## Computed defect formation energy and density of states near the Fermi level across point defects in crystals that contain nitrogen

Calculated defect formation energy and density of states near the Fermi level are given for 7 point defects in crystals that contain nitrogen, using PBE as implemented in Quantum ESPRESSO 7.5.

```
crystal   crystal structure                                                                    defect  defect formation energy (eV)  DOS within 0.4 eV of the Fermi level (states/eV per atom)
TaNbCN                  P-6                                Nb vacancy (6-fold site), cell of 35 atoms                           6.5                                                      0.405
ZrN                    Cmcm  Zr vacancy, +2.25% biaxial strain in the (10-10) plane, cell of 31 atoms                           4.1                                                      0.310
GaB5PN5                P3m1                                 N vacancy (site 1 of 5), cell of 47 atoms                           3.2                                                      0.048
Zr2HfN3               P-3m1                                N vacancy (next to 6 Zr), cell of 23 atoms                           3.1                                                      0.354
Hf4TiCN4                R3m                                 N vacancy (site 1 of 4), cell of 29 atoms                           2.7                                                      0.302
TiMoN2                P-6m2                                       Mo-on-Ti antisite, cell of 36 atoms                           1.9                                                      0.307
Mo2N               P6_3/mmc                                          C interstitial, cell of 25 atoms                          -0.5                                                      0.527
```

We find the lowest density of states near the Fermi level for the N vacancy in GaB5PN5, 0.048 states/eV per atom, and the highest for the C interstitial in Mo2N, 0.527 states/eV per atom. The tabulated values show no consistent link between defect formation energy and density of states near the Fermi level. All defects are neutral, and their energies refer to atoms exchanged with the pure elements.